We calculated the densities of 11 crystals of three elements using PBE as implemented in Quantum ESPRESSO 7.5, and the results are collected in the following table. The column of mean atomic masses is derived from the formulas and is not a result of the calculations.

| crystal | structure | density (g/cm³) | mean atomic mass (u) |
|---|---|---|---|
| SiGeO4 | P-42_1m | 5.2 | 27.5 |
| VMnO4 | Cmmm | 4.8 | 28.3 |
| Ca2PF | R-3m | 2.5 | 32.5 |
| Zn5Ge3O8 | Pm | 4.9 | 42.0 |
| SrSnO3 | I4/mcm | 6.1 | 50.9 |
| NiIr3Si8 | Pmmm | 7.9 | 71.7 |
| Sc5FeSb3 | P6_3/mcm | 5.6 | 71.8 |
| MnIrSi | Pnma | 10.8 | 91.7 |
| MgTl2N2 | R-3m | 9.4 | 92.2 |
| In5Sb4N | R3m | 5.5 | 107.5 |
| Ta6Si2B | P-62m | 13.7 | 128.1 |

The density and the mean atomic mass tend to increase together, so that crystals whose density is higher mostly show a higher mean atomic mass. Not all pairs follow the trend. For NiIr3Si8, the density is higher than for In5Sb4N (7.9 g/cm³ against 5.5 g/cm³), while the mean atomic mass of NiIr3Si8 (71.7 u) is lower than that of In5Sb4N (107.5 u). The atoms of In5Sb4N take up more room than those of NiIr3Si8 (32.32 Å³ against 15.04 Å³ per atom), and this outweighs their greater mass, so that In5Sb4N is the less dense of the two. Of all entries, Ta6Si2B shows the highest density, 13.7 g/cm³, and Ca2PF the lowest, 2.5 g/cm³. Averaged over the 4 crystals that contain silicon, the density is 9.4 g/cm³, compared with 5.5 g/cm³ for the others.